Computed band gaps of crystals that contain tellurium

The following table covers 13 crystals that contain tellurium. It shows their calculated band gaps, obtained with HISS+SOC in the unnamed code. The crystal structures were relaxed beforehand with r2SCAN, a different method from the one used for these values. One column needs no calculation at all. The mean atomic mass comes straight from the chemical formula.

```
crystal             mean atomic mass (u)  band gap (eV)
Zn5CdTe6 (P31m)                      100          2.117
Be5CdTe6 (P31m)                       77          2.687
CdTe (wurtzite)                      120          1.574
HgPbTeSe (Pmm2)                      154          0.275
ZnCd2Te3 (Cmc2_1)                    112          1.775
Mg3Be2CdTe6 (Cm)                      81          2.994
HgPbTe2 (P-4m2)                      166          0.240
Al2CuAgTe4 (I-4)                      92          2.250
Cu2HgSiTeSeS2 (Cm)                    78          1.500
AlAgTe2 (I-42d)                       98          2.247
Mg5CdTe6 (P31m)                       83          3.023
Hg2Pb2TeSe3 (Fmm2)                   148          0.685
MgZn2Te3 (Cmc2_1)                     90          2.577
```

Compare the columns for mean atomic mass and band gap. Where the mean atomic mass is higher, the band gap is mostly smaller. Al2CuAgTe4 and Cu2HgSiTeSeS2 go against this tendency. Al2CuAgTe4 has the higher mean atomic mass of the two (92 u and 78 u), but its band gap of 2.250 eV is larger than that of Cu2HgSiTeSeS2, which is 1.500 eV. Compare Be5CdTe6 with Cu2HgSiTeSeS2. With a mean atomic mass of 77 u and 78 u, the two are close. With a band gap of 2.687 eV and 1.500 eV, they are not. The band gap is largest for Mg5CdTe6 (3.023 eV) and smallest for HgPbTe2 (0.240 eV). Averaged over the 3 crystals that contain lead, the band gap is 0.400 eV. Averaged over all other crystals, it is 2.274 eV.